### Calculated maximum atomic spin moment and mean nearest-neighbour distance of crystals that contain iodine

The table lists the maximum atomic spin moment and mean nearest-neighbour distance of 10 crystals that contain iodine, calculated with vdW-DF-cx in SIESTA. No calculation is needed for the mean atomic mass, which follows from the formula.

\begin{tabular}{lrrr}
\hline
crystal & max. spin moment of an atom (μB) & mean atomic mass (u) & mean nearest-neighbour distance (Å) \\
\hline
ScVI6 (P-31m) & 1.978 & 107 & 2.788 \\
NiI2 (CdI2 type) & 1.198 & 104 & 2.734 \\
VInAs2I2 (Cm) & 0.922 & 95 & 2.642 \\
VAlAs2I2 (Cm) & 0.848 & 80 & 2.589 \\
VGaAs2I2 (Cm) & 0.756 & 87 & 2.597 \\
VMoI6 (P-31m) & 2.117 & 114 & 2.766 \\
ScVAs2I2 (Cm) & 1.820 & 83 & 2.632 \\
CoI2 (CdI2 type) & 0.980 & 104 & 2.675 \\
FeI2 (CdI2 type) & 3.474 & 103 & 2.811 \\
Ti2I3Cl3 (Pm) & 0.001 & 73 & 2.541 \\
\hline
\end{tabular}

- On the whole, the mean nearest-neighbour distance rises with the maximum atomic spin moment, though not in every case.
- A counterexample is ScVAs2I2, whose maximum atomic spin moment of 1.820 μB is larger than the 0.980 μB of CoI2, while its mean nearest-neighbour distance, 2.632 Å, is smaller than the 2.675 Å found for CoI2.
- Of the crystals listed, FeI2 has the largest maximum atomic spin moment, at 3.474 μB, and Ti2I3Cl3 the smallest maximum atomic spin moment, at 0.001 μB.
- The maximum atomic spin moment follows no single direction in the series VAlAs2I2 0.848 μB, VGaAs2I2 0.756 μB, VInAs2I2 0.922 μB, where one element moves down its group.